**Crystals that contain platinum and their calculated maximum atomic spin moments**

The maximum atomic spin moments of the 13 crystals that contain platinum in the following table are calculated values, obtained with optB88-vdW as implemented in VASP 6.6.1. Before these calculations, all structures were relaxed with PBE. The mean atomic mass needs no calculation of the crystal and is obtained from the formula alone.

```
crystal     structure  max. spin moment of an atom (μB)  mean atomic mass (u)
MnCrCd2Pt2         Cm                               3.9                120.32
VCrCd2Pt2          Cm                               3.5                119.65
MnCoNi5Pt        Pmmm                               3.3                 75.30
FeNi6Pt        P4/mmm                               2.8                 75.39
Fe7Co5Pt2        Cmmm                               2.8                 76.84
Fe4Co3Pt       P4/mmm                               2.8                 74.41
Fe7Co5NiPt       Amm2                               2.8                 67.10
Fe2NiPt          P2/m                               2.8                 91.37
MnFe4Co2Pt     P4/mmm                               2.7                 73.91
Mn2Fe4CoPt     P4/mmm                               2.5                 73.41
Mn3Fe4Pt       P4/mmm                               2.1                 72.91
Co2Pt4Ge3        Amm2                               0.7                124.01
Ni3Pt            C2/m                               0.7                 92.79
```

Although the mean atomic mass of Fe2NiPt (91.37 u) is almost equal to that of Ni3Pt (92.79 u), their maximum atomic spin moments differ markedly, at 2.8 μB and 0.7 μB. The values give no clear sign that the maximum atomic spin moment depends on the mean atomic mass here.